**Comparing maximum shift of a host atom, density of states near the Fermi level and outward shift of the neighbours in point defects in crystals that contain oxygen**

Let me start with what is in the table: 10 point defects in crystals that contain oxygen and their maximum shift of a host atom, density of states near the Fermi level and outward shift of the neighbours, each value from a VASP 6.6.1 calculation with PBEsol.

| crystal | crystal structure | defect | max. shift of a host atom (Å) | DOS within 0.4 eV of the Fermi level (states/eV per atom) | mean outward shift of neighbours (Å) |
|---|---|---|---|---|---|
| RuBiO3 | R3c | Ru-on-Bi antisite, cell of 30 atoms | 0.408 | 0.6 | −0.18 |
| IrO2 | rutile | Ir vacancy, cell of 23 atoms | 0.135 | 0.5 | 0.10 |
| CrO2 | P4_2/mnm | Cr vacancy, cell of 23 atoms | 0.227 | 0.4 | 0.17 |
| Nb2CO | R-3m | O vacancy, cell of 27 atoms | 0.184 | 0.4 | −0.17 |
| ZrHfTa2O8 | Pm | Ta vacancy (site 1 of 2), cell of 23 atoms | 0.244 | 0.3 | 0.17 |
| Ba2TiTaO6 | P4/mmm | O vacancy (next to 1 Ta and 1 Ti), cell of 29 atoms | 0.039 | 0.3 | 0.04 |
| ReW2O9 | Cmmm | O vacancy (site 1 of 4), cell of 23 atoms | 0.247 | 0.3 | 0.23 |
| NbPbO3 | cubic perovskite | Nb vacancy, cell of 39 atoms | 0.340 | 0.3 | 0.07 |
| Ba2CuO3 | Immm | Ba vacancy, cell of 29 atoms | 0.229 | 0.2 | 0.19 |
| Mg2ZnHgO4 | P4/mmm | Mg vacancy, cell of 31 atoms | 0.219 | 0.1 | 0.20 |

Most of the time, the crystal with the higher density of states near the Fermi level is the one with the smaller outward shift of the neighbours. Not every pair fits. With 0.4 states/eV per atom, the Cr vacancy in CrO2 has a higher density of states near the Fermi level than the O vacancy in Ba2TiTaO6 (0.3 states/eV per atom), and still its outward shift of the neighbours of 0.17 Å is larger than that of the O vacancy in Ba2TiTaO6, 0.04 Å. Nothing in the table has an outward shift of the neighbours above that of the O vacancy in ReW2O9, 0.23 Å, or below that of the Ru-on-Bi antisite in RuBiO3, −0.18 Å.